Surface energy and mean nearest-neighbour distance of films with (100) faces

The table below lists the surface energy and mean nearest-neighbour distance of 9 films with (100) faces. All values were calculated with PBEsol using VASP.

| crystal | crystal structure | film | surface energy (J/m²) | mean nearest-neighbour distance (Å) |
|---|---|---|---|---|
| CoB(100) | Pnma | 5.1 Å | 3.466 | 1.90 |
| SnO2(100) | Pbcn | 7.1 Å | 1.694 | 2.01 |
| Zr2HfTi3N6(100) | C2/m | 4.7 Å | 2.895 | 2.05 |
| TiMnSi2(100) | Pmn2_1 | 7.5 Å | 2.098 | 2.38 |
| AlIn2Sb2N(100) | I-4m2 | 8.2 Å | 0.395 | 2.40 |
| Ni6Pt(100) | C2/m | 5.0 Å | 2.712 | 2.41 |
| TiMoSi2(100) | Pmn2_1 | 3.9 Å | 2.209 | 2.50 |
| WMo2(100) | Fmmm | 4.7 Å | 3.959 | 2.57 |
| InAu2Sn(100) | Pmn2_1 | 8.1 Å | 0.611 | 2.79 |

Among the crystals in the table, InAu2Sn(100) has the largest mean nearest-neighbour distance (2.79 Å), and CoB(100) has the smallest mean nearest-neighbour distance (1.90 Å). In this table the mean nearest-neighbour distance and the surface energy show no clear relation to each other. Although AlIn2Sb2N(100) and Ni6Pt(100) differ little in mean nearest-neighbour distance (2.40 Å against 2.41 Å), their surface energies are clearly apart: 0.395 J/m² against 2.712 J/m².